## Calculated band gaps for crystals that contain oxygen

Calculations with LDA in GPAW 26.7.0 supplied the band gaps shown for the 14 crystals that contain oxygen in this table. Before these calculations, each structure was relaxed with PBEsol. Mean atomic masses are listed for reference. They follow from the formulas rather than from the calculations.

| crystal | structure | mean atomic mass (u) | band gap (eV) |
|---|---|---|---|
| CaLi2SiO4 | I-42m | 18.3 | 5.34 |
| GaBSO2 | Ima2 | 28.9 | 1.44 |
| Mg2SiSnO6 | R3 | 29.1 | 3.49 |
| ZrSiO4 | Cmmm | 30.6 | 1.08 |
| LaAl2FeO6 | I-42m | 34.5 | 0.46 |
| Zr3TiO8 | P-4m2 | 37.5 | 2.27 |
| BaTiO3 | P6_3/mmc | 46.6 | 1.59 |
| SnO2 | Imma | 50.2 | 1.64 |
| Ba2ZrTiO6 | Fm-3m | 51.0 | 2.32 |
| Ba2ZrSnO6 | Fm-3m | 58.1 | 4.06 |
| ZnSn3O4 | Cmmm | 60.7 | 0.00 |
| CsLuSn2O6 | I-42m | 64.1 | 0.78 |
| La2HgGeO6 | P4/mmm | 64.7 | 0.00 |
| HfO2 | fluorite | 70.2 | 3.60 |

Separating out the 3 crystals that contain silicon gives a mean band gap of 3.30 eV for that group and 1.65 eV for the remainder. Plotted against each other, the mean atomic mass and the band gap of these crystals scatter without a clear trend.